Crystals that contain silver: density of states near the Fermi level and formation energy

For 8 crystals that contain silver, the table gives the density of states near the Fermi level and formation energy calculated with PBEsol in Quantum ESPRESSO 7.5.

| crystal | DOS within 0.2 eV of the Fermi level (states/eV per atom) | formation energy (eV/atom) |
|---|---|---|
| NiAgRu2 (R-3m) | 1.32 | 0.3681 |
| ZnAg (Fd-3m) | 0.24 | -0.0037 |
| InAg3O2 (R-3m) | 0.15 | -0.1729 |
| AlAg2Pt2As (P4mm) | 0.55 | -0.2147 |
| ZnAl4Ag2Pd (Amm2) | 0.24 | -0.2194 |
| SrAg4P2 (R-3m) | 0.12 | -0.3010 |
| Li3Ag3SbAs (P3m1) | 0.09 | -0.3106 |
| Li3Ag3AsP (P3m1) | 0.05 | -0.3247 |

Crystals with a higher formation energy mostly have a higher density of states near the Fermi level as well. Not every pair follows this. For ZnAg, the formation energy is higher than for AlAg2Pt2As (-0.0037 eV/atom against -0.2147 eV/atom), but the density of states near the Fermi level is lower (0.24 states/eV per atom against 0.55 states/eV per atom).